Consider 10 crystals that contain cadmium. For each of them, effective hole mass and minimum direct gap were calculated with LDA, using FLEUR MaX-R8.1, and the results are collected in the table. These values were computed on structures relaxed beforehand with PBE.

| crystal | structure | hole mass (mₑ) | minimum direct gap (eV) |
|---|---|---|---|
| MgCd2TeSe2 | P3m1 | 0.2 | 0.4 |
| ZnCdTe2 | P-4m2 | 0.1 | 0.5 |
| CdSnPb4Te6 | P-3m1 | 0.2 | 0.6 |
| Mg2Cd2TeSe3 | P3m1 | 0.4 | 0.7 |
| CdS | zinc blende | 0.2 | 0.7 |
| CdPbTeSe | P3m1 | 0.4 | 1.0 |
| CdPbTeS | R3m | 0.7 | 1.2 |
| BeCdSi2P4 | I-4 | 0.3 | 1.4 |
| CdPb2Cl6 | I4/mmm | 1.9 | 2.2 |
| Cd2PbF6 | I4/mmm | 3.8 | 3.1 |

Effective hole mass and minimum direct gap tend to move together here, a larger effective hole mass mostly coming with a larger minimum direct gap. Compare Mg2Cd2TeSe3 with BeCdSi2P4. With 0.4 mₑ against 0.3 mₑ, Mg2Cd2TeSe3 has the larger effective hole mass, and still its minimum direct gap is smaller: 0.7 eV against 1.4 eV. Reading down the column, Cd2PbF6 has the largest minimum direct gap, 3.1 eV, and MgCd2TeSe2 the smallest, 0.4 eV.